We computed effective electron mass and maximum zone-centre phonon frequency without LO shift with PBE+U in VASP for 7 crystals of three elements, and the table gives the results.

| crystal | structure | electron mass (mₑ) | max. phonon at Γ, no LO shift (cm⁻¹) |
|---|---|---|---|
| Zn2TeSe | P3m1 | 0.104 | 198.1 |
| TaFeSb | half-Heusler | 0.339 | 262.9 |
| CaCdF4 | Cmmm | 0.582 | 425.4 |
| K2LiSb | Cmcm | 0.156 | 434.9 |
| Ce3ZrO8 | P4/mmm | 3.203 | 599.5 |
| BeCdF4 | Cmmm | 0.519 | 794.4 |
| Zr2GeO6 | C222 | 0.744 | 946.1 |

On the whole, the maximum zone-centre phonon frequency without LO shift follows the effective electron mass: a crystal with a larger effective electron mass usually has a higher maximum zone-centre phonon frequency without LO shift. The tendency does not hold for TaFeSb and K2LiSb. The effective electron mass is 0.339 mₑ for TaFeSb and 0.156 mₑ for K2LiSb, while the maximum zone-centre phonon frequency without LO shift is 262.9 cm⁻¹ and 434.9 cm⁻¹ respectively, so the maximum zone-centre phonon frequency without LO shift of TaFeSb is lower.